# Band gap and density of crystals of space group P6_3mc

Here you will find 13 crystals of space group P6_3mc, each with its band gap and density as calculated in CP2K 2026.2 at the PBE level. The band gaps here come from PBE, which usually gives smaller values than experiment.

```
crystal   band gap (eV)  density (g/cm³)
VAlO4             3.213             1.83
AlPO4             5.296             1.88
K6ZnS4            1.955             2.18
Y2AlN3            1.749             4.30
Ba3GaPO7          3.160             4.55
Cd2SeS            0.625             4.95
NbBC2             0.000             5.10
Ge3C              0.000             5.33
GeC               2.249             5.71
GaTlBiI           0.000             6.33
GePb2C            0.000             7.82
TiAlWC            0.000             8.38
ScAuGe            0.000             9.17
```

Looking at the density, VAlO4 is at the low end of the table with 1.83 g/cm³ and ScAuGe at the high end with 9.17 g/cm³. A larger band gap tends to come with a lower density in this table. GeC does not fit this tendency. Its band gap is larger than that of Cd2SeS (2.249 eV against 0.625 eV), yet its density is higher (5.71 g/cm³ against 4.95 g/cm³). Splitting the table helps here: 3 crystals contain oxygen, with a mean density of 2.75 g/cm³, against 5.93 g/cm³ for the others.